Computed formation energy, elastic constant C12 and shear modulus for crystals that contain chlorine

Here we have 9 crystals that contain chlorine, and for each one the table lists the formation energy, elastic constant C12 and shear modulus, all calculated with PET-OMAD-S in UPET.

```
crystal	structure	formation energy (eV/atom)	C12 (GPa)	shear modulus (GPa)
K4PCl	R-3m	-0.748	8	5.41
AgCl	rock salt	-0.417	42	7.98
KPbCl3	cubic perovskite	-1.430	7	8.69
LiAgCl2	P4/mmm	-1.120	40	12.50
Cd4CCl4	I4/mmm	-0.315	83	14.21
NaCl	rock salt	-1.835	11	15.34
Pt2NCl	P-4m2	0.314	75	21.83
Mg2CdAsCl3	P4/mmm	-1.146	23	29.67
ScH2Cl	P6/mmm	-1.040	52	30.04
```

Most of the time, the crystal with the higher elastic constant C12 is also the one with the higher formation energy. Not every pair fits. With 40 GPa, LiAgCl2 has a higher elastic constant C12 than K4PCl (8 GPa), and still its formation energy of −1.120 eV/atom is lower than that of K4PCl, −0.748 eV/atom. If we look down the elastic constant C12 column, Cd4CCl4 has the highest elastic constant C12, 83 GPa, while KPbCl3 has the lowest elastic constant C12, 7 GPa.